## The defect formation energy, maximum gap near the Fermi level, outward shift of the neighbours and maximum shift of a host atom of silicon vacancies

The table below lists the defect formation energy, maximum gap near the Fermi level, outward shift of the neighbours and maximum shift of a host atom of 9 silicon vacancies, calculated with PBE in GPAW.

```
crystal    crystal structure                                                                  defect  defect formation energy (eV)  max. gap near the Fermi level (eV)  mean outward shift of neighbours (Å)  max. shift of a host atom (Å)
ZrHfSi2O8                I-4                              Si vacancy (site 1 of 2), cell of 23 atoms                         13.25                                3.70                                  0.21                           0.22
SiGe2                  I-4m2                                            Si vacancy, cell of 29 atoms                          2.58                                0.21                                 -0.28                           0.32
HfSiC2                   R3m                                            Si vacancy, cell of 27 atoms                          6.44                                0.60                                  0.45                           0.54
ZrSiO4                I4_1/a                                            Si vacancy, cell of 23 atoms                         13.22                                3.43                                  0.22                           0.23
Si3Ge3N8                Imm2                              Si vacancy (4-fold site), cell of 27 atoms                          8.63                                1.69                                  0.34                           0.47
SiGeO4                C222_1                                            Si vacancy, cell of 23 atoms                         14.37                                2.23                                 -0.24                           0.54
SiGe                    Imm2                              Si vacancy (site 4 of 5), cell of 49 atoms                          3.11                                0.23                                 -0.16                           0.27
Si5Ge                   P3m1                             Si vacancy (site 3 of 10), cell of 47 atoms                          2.82                                0.25                                  0.41                           0.67
SiC                 wurtzite  Si vacancy, +1.5% biaxial strain in the (0001) plane, cell of 35 atoms                          6.91                                1.94                                  0.21                           0.23
```

Of the crystals in the table, the Si vacancy in SiGeO4 has the highest defect formation energy (14.37 eV) and the Si vacancy in SiGe2 the lowest (2.58 eV). Crystals with a higher defect formation energy tend to have a larger maximum gap near the Fermi level as well, although the relation is not strict. Compared with the Si vacancy in SiC, the Si vacancy in Si3Ge3N8 has the higher defect formation energy (8.63 eV against 6.91 eV) and nevertheless the smaller maximum gap near the Fermi level (1.69 eV against 1.94 eV), contrary to the tendency. Separating the 3 crystals that contain oxygen from the remainder gives mean values of the defect formation energy of 13.61 eV and 5.08 eV, respectively.